For 16 gold-doped crystals that contain oxygen I calculated the substitution energy and gap between filled and empty levels with PBEsol, using the unnamed code. The results are in the table.

| crystal | crystal structure | defect | substitution energy (eV) | gap between filled and empty levels (eV) |
|---|---|---|---|---|
| LiNbO3 | R3c | Au-doped, cell of 40 atoms | 5.52 | 2.297 |
| LiTaO3 | R3c | Au-doped, cell of 70 atoms | 11.39 | 1.878 |
| AlAgO2 | P6_3/mmc | Au-doped, cell of 32 atoms | 0.16 | 1.234 |
| Ta2O5 | Cmmm | Au-doped, cell of 28 atoms | 12.17 | 0.678 |
| Bi2SeO2 | I4/mmm | Au-doped, cell of 25 atoms | 2.63 | 0.605 |
| MnNiHO3 | Cmc2_1 | Au-doped, cell of 24 atoms | 4.06 | 0.492 |
| ZrO2 | P4_2/nmc | Au-doped, cell of 48 atoms | 12.07 | 0.393 |
| Si2N2O | Cmc2_1 | Au-doped, cell of 40 atoms | 9.97 | 0.370 |
| TiO2 | I4_1/amd | Au-doped, cell of 30 atoms | 11.14 | 0.317 |
| BiFeO3 | R3c | Au-doped, cell of 40 atoms | 3.99 | 0.285 |
| Mg2ZnO3 | P2/m | Au-doped, cell of 48 atoms | 4.90 | 0.221 |
| Ca2SnO4 | Pbam | Au-doped, cell of 28 atoms | 5.54 | 0.148 |
| GeO2 | P4_2/mnm | Au-doped, cell of 24 atoms | 6.52 | 0.000 |
| Mg2Pd3O8 | P6_3mc | Au-doped, cell of 26 atoms | 1.79 | 0.000 |
| SrTiO3 | I4/mcm | Au-doped, cell of 40 atoms | 10.74 | 0.000 |
| In2O3 | R-3c | Au-doped, cell of 30 atoms | 5.38 | 0.000 |

Set side by side, the substitution energies and gaps between filled and empty levels of these crystals show no clear pattern. I get the highest substitution energy for Au-doped Ta2O5, at 12.17 eV, and the lowest substitution energy for Au-doped AlAgO2, at 0.16 eV. I treat the defects as neutral and take the energies for exchange of atoms with the pure elements.